**Crystals of space group Fm-3m compared by density, minimum direct gap and volume per atom**

The density, minimum direct gap and volume per atom of 10 crystals of space group Fm-3m were calculated with VASP at the r2SCAN level and are collected in the table. Unlike the other columns, the mean atomic mass comes straight from the formula rather than from the calculations.

```
crystal    density (g/cm³)  minimum direct gap (eV)  mean atomic mass (u)  volume per atom (Å³)
Li2NbBiO6              5.3                      1.5                 41.18                 12.92
Cs2RbBiH6              3.9                      2.4                 56.63                 24.10
Rb2TeBr6               4.0                      2.4                 86.44                 35.61
Na2PdF6                3.8                      2.5                 29.60                 12.91
K2SeBr6                3.7                      2.2                 70.73                 32.02
MgSn2TeO6              6.5                      2.6                 48.53                 12.46
CaGe2PbO6              7.4                      1.0                 48.85                 10.94
Rb2SnBr6               4.1                      1.7                 85.45                 34.53
BaCaHf2O6              7.5                      4.2                 63.04                 13.97
Ba2ZrGeO6              6.7                      4.5                 53.45                 13.25
```

Rb2TeBr6 has the largest volume per atom in the table (35.61 Å³), and CaGe2PbO6 the smallest volume per atom (10.94 Å³). In most cases a crystal with a higher mean atomic mass also has a larger volume per atom. The tendency does not hold for CaGe2PbO6 against Li2NbBiO6: the mean atomic mass is higher for CaGe2PbO6 (48.85 u against 41.18 u), whereas its volume per atom is smaller (10.94 Å³ against 12.92 Å³).